Here we look at 10 crystals of space group P6_3/mmc. Their Young's modulus and elastic constant C11 were calculated with PET-OMAD-S, using UPET 0.3.1, and are given in the table.

| crystal | Young's modulus (GPa) | C11 (GPa) |
|---|---|---|
| LiMgSn | 42.70 | 66.0 |
| KO | 37.13 | 67.3 |
| BaNbS3 | 44.38 | 79.8 |
| SrAuSb | 77.47 | 130.7 |
| CaGa2P2 | 111.76 | 135.1 |
| Li3N | 123.73 | 138.5 |
| ZrBeSi | 271.62 | 289.9 |
| TiBeSi | 199.39 | 303.4 |
| NaNbO2 | 230.09 | 332.7 |
| MoN2 | 467.46 | 480.6 |

MoN2 comes out with the highest elastic constant C11 in the table, 480.6 GPa, while LiMgSn has the lowest, 66.0 GPa. Most of the time, the crystals whose Young's modulus is higher are also the ones whose elastic constant C11 is higher. One case that goes against this is LiMgSn compared with KO. With a Young's modulus of 42.70 GPa against 37.13 GPa, LiMgSn has the higher Young's modulus, but its elastic constant C11 of 66.0 GPa is lower than the 67.3 GPa of KO.